For 9 crystals of 5 elements, we calculated the mean nearest-neighbour distance, band gap and density. The calculations used PBE and were carried out in VASP.

\begin{tabular}{lrrr}
\hline
crystal & mean nearest-neighbour distance (Å) & band gap (eV) & density (g/cm³) \\
\hline
Cs2CdFeC6N6 (Fm-3m) & 1.63 & 4.043 & 3.10 \\
Ba4ZrHf2SnO12 (I4/mmm) & 2.27 & 3.745 & 7.30 \\
Ba2SrHfTi2O9 (P3m1) & 2.15 & 2.201 & 6.47 \\
Ba2SrZrTi2O9 (Cmmm) & 2.16 & 2.078 & 5.69 \\
Cd3HgSb4S8Cl4 (Pm) & 2.55 & 1.456 & 4.78 \\
SiGeSn2C2N8 (Pm) & 1.65 & 0.956 & 4.93 \\
Mg2CdHgTe3S (Pmm2) & 2.68 & 0.703 & 4.95 \\
GaIn5Sb3AsP2 (Pm) & 2.65 & 0.000 & 5.16 \\
LaDyRu6B3C (P-6m2) & 2.31 & 0.000 & 9.92 \\
\hline
\end{tabular}

The mean nearest-neighbour distance and the band gap mostly pull in opposite directions. A larger mean nearest-neighbour distance usually comes with a smaller band gap. Compare Ba4ZrHf2SnO12 with SiGeSn2C2N8. The mean nearest-neighbour distance is 2.27 Å for Ba4ZrHf2SnO12 and 1.65 Å for SiGeSn2C2N8. The band gap is 3.745 eV for Ba4ZrHf2SnO12 and 0.956 eV for SiGeSn2C2N8. So Ba4ZrHf2SnO12 has the larger mean nearest-neighbour distance but the larger band gap. On average, the band gap is 2.675 eV for the 3 crystals that contain barium. For the rest, it is 1.193 eV.